**Crystals that contain oxygen: mean nearest-neighbour distance and density**

The table covers 12 crystals that contain oxygen. Its columns give the mean nearest-neighbour distance and density, computed with PET-MAD-S 1.6 in UPET 0.3.1. Bear in mind that the mean atomic mass is not a computed value. The formula fixes it.

| crystal | structure | mean atomic mass (u) | mean nearest-neighbour distance (Å) | density (g/cm³) |
|---|---|---|---|---|
| AlGaO3 | R3c | 28.9 | 1.88 | 5.31 |
| NaGaO2 | P6_3/mmc | 31.2 | 2.03 | 4.22 |
| V4N3O | Pm-3m | 32.7 | 2.06 | 6.22 |
| SnSiO4 | P2_1/c | 35.1 | 1.81 | 5.97 |
| Li2TaNbO6 | C2 | 38.4 | 1.98 | 5.38 |
| Ga3NO3 | P6_3/m | 38.7 | 1.85 | 4.94 |
| CuO | P4_2/mmc | 39.8 | 1.93 | 6.18 |
| TaVO5 | P4/nmm | 44.6 | 1.74 | 5.62 |
| BaSrZr2O6 | Fm-3m | 50.3 | 2.26 | 5.75 |
| SrLaCuO4 | I4mm | 50.6 | 2.10 | 6.44 |
| LiLa2TaO6 | P2_1/c | 56.2 | 2.08 | 7.30 |
| Cd2SO | P4/mmm | 68.2 | 2.52 | 6.77 |

Compare the mean atomic mass with the density. In most cases the crystal whose mean atomic mass is higher also has the higher density. Compare TaVO5 and V4N3O. TaVO5 has the higher mean atomic mass, 44.6 u against 32.7 u. But its density, 5.62 g/cm³, is lower than the 6.22 g/cm³ of V4N3O. TaVO5 is the less dense crystal, though its atoms are heavier. That comes down to volume. Each atom occupies 13.2 Å³ in TaVO5 and 8.7 Å³ in V4N3O. Mass divided by volume per atom gives the density. Of all the crystals here, LiLa2TaO6 has the highest density: 7.30 g/cm³. At the other end sits NaGaO2, with 4.22 g/cm³.